Formation energy and density of states near the Fermi level of crystals of space group R3m

Below are 6 crystals of space group R3m. We calculated their formation energy and density of states near the Fermi level with PBE, using Quantum ESPRESSO. The mean atomic mass is not a calculated result. It follows from the formula.

| crystal | formation energy (eV/atom) | DOS within 0.2 eV of the Fermi level (states/eV per atom) | mean atomic mass (u) |
|---|---|---|---|
| AlB4Sb5 | 0.38 | 0.11 | 67.90 |
| Si4Ge5Pb | 0.14 | 0.12 | 68.27 |
| Hf3TiC3N | -1.18 | 0.14 | 79.17 |
| Si7C3 | 0.21 | 0.21 | 23.26 |
| ZrHf4CN4 | -1.60 | 0.31 | 87.32 |
| Ag2Hg3BrCl4 | -0.31 | 0.63 | 103.92 |

Crystals with a higher density of states near the Fermi level tend to have a higher mean atomic mass as well. The trend is not strict. For Si7C3 the density of states near the Fermi level is 0.21 states/eV per atom, for Si4Ge5Pb it is 0.12 states/eV per atom. So Si7C3 has the higher density of states near the Fermi level. But the mean atomic mass of Si7C3 (23.26 u) is lower than that of Si4Ge5Pb (68.27 u). The density of states near the Fermi level is highest for Ag2Hg3BrCl4 (0.63 states/eV per atom) and lowest for AlB4Sb5 (0.11 states/eV per atom).